Computed density of states near the Fermi level and defect formation energy across point defects in crystals that contain arsenic

Below are the density of states near the Fermi level and defect formation energy of 6 point defects in crystals that contain arsenic. All values come from r2SCAN calculations run in VASP 6.6.1.

<table>
<tr><th>crystal</th><th>crystal structure</th><th>defect</th><th>DOS within 0.4 eV of the Fermi level (states/eV per atom)</th><th>defect formation energy (eV)</th></tr>
<tr><td>TaNb3AsP3</td><td>Pmm2</td><td>Nb vacancy (next to 4 As and 2 P), cell of 31 atoms</td><td>0.4</td><td>3.9</td></tr>
<tr><td>Y8SbAs3Te4</td><td>R-3m</td><td>Sb-on-Y antisite (next to 3 As and 3 Te), cell of 32 atoms</td><td>0.4</td><td>3.8</td></tr>
<tr><td>BaHfAs2</td><td>R-3m</td><td>Hf-on-Ba antisite, cell of 28 atoms</td><td>0.3</td><td>2.4</td></tr>
<tr><td>Ga2In2AsN3</td><td>R3m</td><td>N vacancy (next to 1 Ga and 3 In), cell of 31 atoms</td><td>0.1</td><td>2.2</td></tr>
<tr><td>Al5GaAs3N3</td><td>P3m1</td><td>Al-on-As antisite (next to 1 Al and 3 Ga), cell of 48 atoms</td><td>0.1</td><td>1.8</td></tr>
<tr><td>Cu3AsS4</td><td>P-43m</td><td>S vacancy, cell of 31 atoms</td><td>0.3</td><td>0.9</td></tr>
</table>

Ranked by defect formation energy, the Nb vacancy in TaNb3AsP3 stands at the top with 3.9 eV and the S vacancy in Cu3AsS4 at the bottom with 0.9 eV. Crystals with a higher density of states near the Fermi level mostly have a higher defect formation energy as well, though not in every case. For the S vacancy in Cu3AsS4 and the N vacancy in Ga2In2AsN3, things go the other way: the S vacancy in Cu3AsS4 leads in density of states near the Fermi level with 0.3 states/eV per atom against 0.1 states/eV per atom, but its defect formation energy is lower, at 0.9 eV compared with 2.2 eV.